Calculated density of states near the Fermi level and Fermi velocity of crystals of space group P4/mmm

For 11 crystals of space group P4/mmm, the density of states near the Fermi level and Fermi velocity given in the table were obtained from WC calculations performed with FLEUR. The crystal structures used in these calculations had previously been relaxed at the PBE level. The column of mean atomic masses is derived from the formulas and is not a result of the calculations.

| crystal | DOS within 0.2 eV of the Fermi level (states/eV per atom) | mean atomic mass (u) | mean Fermi velocity (×10⁵ m/s) |
|---|---|---|---|
| InSn | 0.501 | 117 | 10.85 |
| In2AgSn | 0.433 | 114 | 7.96 |
| AlPt | 0.345 | 111 | 8.84 |
| Hf2CN | 0.224 | 96 | 8.86 |
| NiRu | 1.431 | 80 | 3.58 |
| TaMoC2 | 0.469 | 75 | 6.77 |
| HfCrCN | 0.453 | 64 | 3.96 |
| LiAlAg2 | 0.254 | 62 | 12.14 |
| TiGa | 0.733 | 59 | 4.15 |
| TiAl | 0.921 | 37 | 3.63 |
| Ti2CN | 0.319 | 30 | 5.93 |

Among the crystals in the table, NiRu has the highest density of states near the Fermi level (1.431 states/eV per atom), whereas Hf2CN has the lowest (0.224 states/eV per atom). A lower Fermi velocity is mostly found in crystals whose density of states near the Fermi level is higher. This trend does not hold for every pair, however. Of InSn and Ti2CN, InSn has the higher density of states near the Fermi level (0.501 states/eV per atom against 0.319 states/eV per atom), yet its Fermi velocity (10.85 ×10⁵ m/s) is higher than that of Ti2CN (5.93 ×10⁵ m/s).